**Table of elastic constant C13 and effective hole mass for crystals of space group P3m1**

The table lists elastic constant C13 and effective hole mass for 10 crystals of space group P3m1, all calculated at the r2SCAN level with VASP 6.6.1.

```
crystal     C13 (GPa)  hole mass (mₑ)
AlGa2Sb3        25.87           0.098
AlGaInAs3       34.01           0.140
MgSnPbTe3       32.86           0.166
AlGa2As3        33.64           0.169
GaB2SbAs2       37.54           0.176
AlGa2P3         41.46           0.283
Al6SbAs5        35.46           0.298
MgBeCd2Te4      27.89           0.365
GeC             49.07           0.435
AlGa2N3         86.49           0.486
```

- Sorting by effective hole mass puts the crystals roughly, but not strictly, in order of rising elastic constant C13.
- MgBeCd2Te4 and AlGaInAs3 go against this: MgBeCd2Te4 has the larger effective hole mass (0.365 mₑ against 0.140 mₑ), yet its elastic constant C13 is lower, 27.89 GPa against 34.01 GPa.
- Of all entries, AlGa2N3 has the highest elastic constant C13 (86.49 GPa) and AlGa2Sb3 the lowest (25.87 GPa).

These calculations say nothing about whether every crystal here can be made. Several may exist only on paper.